## Films that contain selenium: calculated surface energy, work function and mean nearest-neighbour distance

The surface energy, work function and mean nearest-neighbour distance given below for 19 films that contain selenium were obtained from r2SCAN calculations performed with the unnamed code.

| crystal | crystal structure | film | surface energy (J/m²) | work function (eV) | mean nearest-neighbour distance (Å) |
|---|---|---|---|---|---|
| BaMo3Se3(10-10) | P6_3/m | 7.7 Å | 0.4 | 2.521 | 2.72 |
| Sc5As4Se(110) | I4/m | 6.0 Å | 1.3 | 3.788 | 2.61 |
| ThBiSe(100) | P4/nmm | 10.8 Å | 0.5 | 3.850 | 3.04 |
| SnPb2Se3(100) | Immm | 10.7 Å | 0.4 | 4.123 | 2.90 |
| NaCrSe2(11-20) | R-3m | 3.7 Å | 0.6 | 4.257 | 2.53 |
| In2TeSe(110) | P4/mmm | 15.3 Å | 0.2 | 4.319 | 2.94 |
| CdSn4Se5(100) | I4/m | 4.7 Å | 0.3 | 4.375 | 2.70 |
| HfGeSe(100) | P4/nmm | 14.7 Å | 1.3 | 4.413 | 2.69 |
| In2CuAsSe2(100) | I-4m2 | 6.3 Å | 0.6 | 4.551 | 2.50 |
| Al2CuAsSe2(100) | I-4m2 | 9.9 Å | 0.7 | 4.577 | 2.39 |
| In2AgAsSe2(100) | I-4m2 | 6.4 Å | 0.5 | 4.692 | 2.60 |
| AgSbSe(010) | Pnma | 10.7 Å | 0.4 | 4.918 | 2.58 |
| Ag4TeSe5(110) | I4/m | 18.5 Å | 0.4 | 4.972 | 2.72 |
| CdSe(110) | rock salt | 9.9 Å | 0.6 | 5.039 | 2.75 |
| NbPSe(001) | Immm | 6.2 Å | 1.1 | 5.120 | 2.51 |
| TlCu2Se2(100) | I4/mmm | 5.7 Å | 0.4 | 5.290 | 2.49 |
| CuGeAsSe(11-20) | R3m | 5.9 Å | 0.6 | 5.293 | 2.37 |
| Cu2GeSe3(010) | Cc | 6.0 Å | 0.4 | 5.308 | 2.37 |
| CsSeO4(001) | I4_1/amd | 10.9 Å | 0.1 | 7.745 | 1.89 |

CsSeO4(001) shows the largest work function of all entries, 7.745 eV. At the other end of the range lies BaMo3Se3(10-10), with 2.521 eV. Crystals with a larger mean nearest-neighbour distance generally have a smaller work function, although the trend is not without exceptions. CdSe(110) and NaCrSe2(11-20) provide a counterexample. The mean nearest-neighbour distance of CdSe(110) is larger (2.75 Å against 2.53 Å), but the work function of CdSe(110) is larger (5.039 eV against 4.257 eV). A similar mean nearest-neighbour distance does not imply a similar work function: BaMo3Se3(10-10) and CdSe(110) have a mean nearest-neighbour distance of 2.72 Å and 2.75 Å respectively, whereas their work functions are 2.521 eV and 5.039 eV.